The table below gives the calculated outward shift of the neighbours, defect formation energy and maximum shift of a host atom of 6 point defects in crystals that contain oxygen, obtained with PBE+D3(BJ) in Quantum ESPRESSO 7.5.

```
crystal  crystal structure                                                                               defect  mean outward shift of neighbours (Å)  defect formation energy (eV)  max. shift of a host atom (Å)
HgO                   Pnma                                                          O vacancy, cell of 31 atoms                                  −0.3                           0.5                           0.40
LiBiO2                Pmm2  O vacancy (next to 2 Li), +4.5% biaxial strain in the (100) plane, cell of 31 atoms                                   0.2                           4.0                           0.31
Hg2GeO4               Fddd                                                  Hg-on-Ge antisite, cell of 28 atoms                                   0.4                           6.8                           0.55
SbOF                  Pnma                                                         Sb vacancy, cell of 23 atoms                                   0.3                           5.5                           1.02
ZnI2O6                  P3                                            I vacancy (site 2 of 2), cell of 26 atoms                                   0.4                           7.2                           0.77
CdH2O2               P-3m1               Cd vacancy, −1.6% biaxial strain in the (0001) plane, cell of 44 atoms                                   0.2                           4.4                           1.50
```

On the whole, the outward shift of the neighbours is larger where the defect formation energy is higher. Defect energies refer to neutral defects, with atoms exchanged with the pure elements.